### Surface energy and mean nearest-neighbour distance for a set of films with (110) faces

For 12 films with (110) faces, the surface energy and mean nearest-neighbour distance below were calculated with EAM in LAMMPS 22 Jul 2025.

| crystal | crystal structure | film | surface energy (J/m²) | mean nearest-neighbour distance (Å) |
|---|---|---|---|---|
| TiAu4(110) | I4/m | 9.1 Å | 1.2 | 2.7655 |
| TiAl(110) | P4/mmm | 10.0 Å | 1.2 | 2.8074 |
| AlFe3(110) | Fm-3m | 8.1 Å | 1.5 | 2.5135 |
| NiPd(110) | P4/mmm | 11.5 Å | 1.6 | 2.5994 |
| CoNi2Cu2(110) | I4/mmm | 7.0 Å | 1.8 | 2.4972 |
| Fe4Ni(110) | I4/m | 8.9 Å | 1.8 | 2.4338 |
| Fe2CoPt(110) | Pmmm | 4.2 Å | 2.2 | 2.5224 |
| TaW(110) | CsCl type | 9.2 Å | 2.2 | 2.7641 |
| WMo(110) | P4/mmm | 4.5 Å | 2.4 | 2.6922 |
| WMo6(110) | C2/m | 13.0 Å | 2.4 | 2.6947 |
| TaMo4(110) | I4/m | 5.0 Å | 2.5 | 2.7033 |
| W6Mo(110) | C2/m | 13.0 Å | 2.8 | 2.7063 |

Those that contain molybdenum, 4 in all, average 2.5 J/m² in surface energy. The remaining crystals average 1.7 J/m². The surface energy gives no clear guide to the mean nearest-neighbour distance here.